Calculations with PBE in VASP 6.6.1 give the product of resistivity and mean free path, Drude plasma energy, density and mean nearest-neighbour distance of 14 crystals that contain carbon, collected in the table below.

```
crystal            resistivity × mean free path (×10⁻¹⁶ Ω m²)  Drude plasma energy (eV)  density (g/cm³)  mean nearest-neighbour distance (Å)
ZrHf2CN2 (Imm2)                                         9.532                     6.898             11.1                                2.273
TiTaC2 (P4/mmm)                                         9.377                     6.216              9.8                                2.204
TaV2C3 (Immm)                                           7.573                     5.647              9.0                                2.108
ZrNbC2 (R-3m)                                          11.008                     5.482              7.2                                2.277
Hf2TiC2N (I4mm)                                        13.450                     5.205             10.6                                2.229
Ti2VCN2 (P3m1)                                          9.312                     5.000              5.5                                2.094
TiCrCN (R3m)                                            9.014                     4.915              5.6                                2.072
Hf2TiC2N (P3m1)                                        14.681                     4.853             10.6                                2.238
LuNi2B2C (I4/mmm)                                       9.615                     4.647              8.5                                1.849
Hf2VCN2 (P3m1)                                         12.253                     4.262             11.3                                2.181
NbMo2CN2 (P3m1)                                        13.648                     3.878              8.5                                2.186
ZrTi2C3 (Immm)                                         26.840                     3.313              5.5                                2.198
LuNiC2 (Amm2)                                          20.759                     3.265              9.2                                1.816
Zr2HfC3 (P-3m1)                                        30.603                     3.238              8.5                                2.340
```

Looking at Drude plasma energy alone, ZrHf2CN2 leads with 6.898 eV, and Zr2HfC3 trails with 3.238 eV. As a rule, the Drude plasma energy falls as the product of resistivity and mean free path rises in this table. Not every pair fits. With a product of resistivity and mean free path of 9.532 ×10⁻¹⁶ Ω m², ZrHf2CN2 is ahead of TiCrCN at 9.014 ×10⁻¹⁶ Ω m², but its Drude plasma energy of 6.898 eV is higher than the 4.915 eV of TiCrCN. ZrHf2CN2 and LuNi2B2C have nearly the same product of resistivity and mean free path, 9.532 ×10⁻¹⁶ Ω m² and 9.615 ×10⁻¹⁶ Ω m², but clearly different Drude plasma energies: 6.898 eV and 4.647 eV.